The table below gathers 10 point defects in crystals that contain sodium and gives their maximum atomic spin moment and gap between filled and empty levels, all calculated with LAK in VASP. All values refer to crystal structures that were relaxed beforehand with PBE.

| crystal | crystal structure | defect | max. spin moment of an atom (μB) | gap between filled and empty levels (eV) |
|---|---|---|---|---|
| NaLi2PS4 | I-4 | As-doped, cell of 32 atoms | 0.376 | 1.22 |
| Na3Sb | P6_3/mmc | Pb-doped, cell of 24 atoms | 0.205 | 0.72 |
| NaLi7O4 | P-43m | Cd-doped, cell of 48 atoms | 0.194 | 0.68 |
| NaLi3H4 | Pm-3m | Hg-doped, cell of 64 atoms | 0.346 | 0.63 |
| NaAlO2 | R-3m | Al vacancy, +1.2% biaxial strain in the (0001) plane, cell of 27 atoms | 0.384 | 0.03 |
| KNaSb2O6 | R3 | Na vacancy, cell of 39 atoms | 0.067 | 0.00 |
| NaCrSe2 | R-3m | Se vacancy, cell of 27 atoms | 3.537 | 0.00 |
| Cs2Na2TeS | P4mm | Cs vacancy (14-fold site), cell of 23 atoms | 0.117 | 0.00 |
| KNaTiF6 | F-43m | Ba-doped, cell of 36 atoms | 0.241 | 0.00 |
| Na5Ag3O4 | I4/mmm | Na vacancy (10-fold site), cell of 23 atoms | 0.241 | 0.00 |

Comparing the maximum atomic spin moment with the gap between filled and empty levels reveals no obvious pattern among these crystals. Averaged over the 3 crystals that contain lithium, the gap between filled and empty levels comes to 0.84 eV. The remaining crystals average 0.11 eV.